Listed below are 7 crystals that contain silver with their density and minimum direct gap. All values were calculated with PBEsol in VASP 6.6.1.

| crystal | structure | density (g/cm³) | minimum direct gap (eV) |
|---|---|---|---|
| AgAuI2 | P3m1 | 7.05 | 0.15 |
| GaCd2AgS4 | Pmn2_1 | 4.82 | 1.02 |
| VAg3O4 | C2/c | 6.51 | 1.10 |
| Sc2CuAgS4 | I-4 | 3.73 | 1.59 |
| AgBF4 | Cmcm | 4.04 | 3.10 |
| Cs2ScAgCl6 | Fm-3m | 3.82 | 3.17 |
| AlAgCl4 | P-42c | 2.65 | 3.59 |

The density is highest for AgAuI2 (7.05 g/cm³) and lowest for AlAgCl4 (2.65 g/cm³). A tendency can be seen for the density to be lower where the minimum direct gap is larger. This does not hold for VAg3O4 and GaCd2AgS4. The minimum direct gap of VAg3O4 is larger (1.10 eV against 1.02 eV), but its density is higher, at 6.51 g/cm³ against 4.82 g/cm³.